Band gap, effective electron mass and volume per atom for a set of crystals that contain gallium

The table lists the band gap, effective electron mass and volume per atom of 9 crystals that contain gallium, as calculated with LDA in VASP.

| crystal | band gap (eV) | electron mass (mₑ) | volume per atom (Å³) |
|---|---|---|---|
| AlGa4InN6 (Cm) | 1.72 | 0.18 | 11.6 |
| YAlGa2N4 (Pm) | 1.72 | 0.23 | 12.3 |
| Ga3InSbP3 (R3m) | 0.31 | 0.11 | 22.8 |
| ScAlGaN3 (P3m1) | 1.22 | 0.46 | 9.4 |
| GaIn2AsP2 (P3m1) | 0.38 | 0.03 | 23.9 |
| MgAl3GaCdO8 (R3m) | 3.31 | 0.33 | 10.0 |
| AlGaInAs3 (Cm) | 0.58 | 0.04 | 23.9 |
| Al2GaN3 (I4/mmm) | 2.62 | 0.47 | 8.5 |
| Al2Ga2P3N (I-42m) | 0.77 | 0.20 | 17.1 |

With 3.31 eV, the band gap of MgAl3GaCdO8 is the largest in the table. That of Ga3InSbP3, 0.31 eV, is the smallest. As a rule, crystals whose band gap is larger have a smaller volume per atom. An exception is formed by AlGa4InN6 and ScAlGaN3: AlGa4InN6 has the larger band gap (1.72 eV against 1.22 eV), yet its volume per atom is larger (11.6 Å³ against 9.4 Å³). Averaged over the 3 crystals that contain phosphorus, the band gap is 0.49 eV, compared with 1.86 eV for the rest of the table.

Volumes calculated with LDA are usually slightly smaller than measured ones, and densities are accordingly slightly too high. Calculations of this kind do not show whether all of these crystals can be made, and some of them exist only on paper.